### Calculated maximum zone-centre phonon frequency without LO shift and lattice parameter a for crystals with the half-Heusler structure

Below, the maximum zone-centre phonon frequency without LO shift and lattice parameter a of 9 crystals with the half-Heusler structure are shown. These values were obtained from MACE-MPA-0+D3(BJ) calculations in MACE 0.3.16.

| crystal | max. phonon at Γ, no LO shift (cm⁻¹) | a (Å) |
|---|---|---|
| TiNiSi | 335.92 | 5.504 |
| TiNiGe | 250.69 | 5.595 |
| NbFeSb | 237.40 | 5.855 |
| VFeSb | 234.11 | 5.729 |
| HfNiGe | 231.55 | 5.803 |
| TaFeSb | 206.86 | 5.860 |
| LuNiBi | 167.73 | 6.327 |
| YPtBi | 157.24 | 6.654 |
| BaIBr | 89.27 | 7.977 |

At the top of the range in lattice parameter a stands BaIBr, with 7.977 Å. At the bottom stands TiNiSi, with 5.504 Å. A tendency is seen between maximum zone-centre phonon frequency without LO shift and lattice parameter a. Where the maximum zone-centre phonon frequency without LO shift is higher, the lattice parameter a is mostly smaller.

One exception is NbFeSb compared with VFeSb: NbFeSb has the higher maximum zone-centre phonon frequency without LO shift of the two (237.40 cm⁻¹ against 234.11 cm⁻¹), yet its lattice parameter a is larger (5.855 Å against 5.729 Å). A steady rise in lattice parameter a is seen down the group: VFeSb 5.729 Å, NbFeSb 5.855 Å, TaFeSb 5.860 Å. Only one element is changed.